**Computed band gap, effective hole mass and effective electron mass for crystals that contain gallium**

Calculations with WC, run in FLEUR MaX-R8.1, provide the band gap, effective hole mass and effective electron mass of the 9 crystals that contain gallium below. A separate method, PBEsol, supplies the relaxed crystal structures used here.

| crystal | band gap (eV) | hole mass (mₑ) | electron mass (mₑ) |
|---|---|---|---|
| GaIn3P4 (P-43m) | 0.73 | 0.1 | 0.06 |
| AlGa2SbP2 (I-4m2) | 0.45 | 0.2 | 0.10 |
| AlGaIn2P4 (P-42m) | 1.17 | 0.2 | 0.19 |
| LiGaC (half-Heusler) | 0.95 | 0.3 | 0.30 |
| Sc2GaN3 (I4/mmm) | 0.36 | 0.3 | 0.24 |
| ScGaInN3 (P3m1) | 1.55 | 0.7 | 0.37 |
| YGaO3 (R-3c) | 4.07 | 1.2 | 0.52 |
| GaInO3 (R-3) | 1.66 | 1.7 | 0.18 |
| ScGa2InO6 (P-3m1) | 2.10 | 2.1 | 0.30 |

YGaO3 shows the largest band gap in the table, at 4.07 eV, while Sc2GaN3 shows the smallest band gap, at 0.36 eV. The table shows a tendency for the effective hole mass to be larger when the band gap is larger.

Against the trend, the effective hole mass of GaIn3P4 is smaller than that of Sc2GaN3, 0.1 mₑ against 0.3 mₑ, although its band gap is larger, 0.73 eV against 0.36 eV. Among the crystals that contain oxygen, 3 in number, the band gap averages 2.61 eV. Among the rest it averages 0.87 eV.

WC usually gives band gaps smaller than the measured values. The calculations leave open whether all of these crystals can be made, and some of them exist only on paper.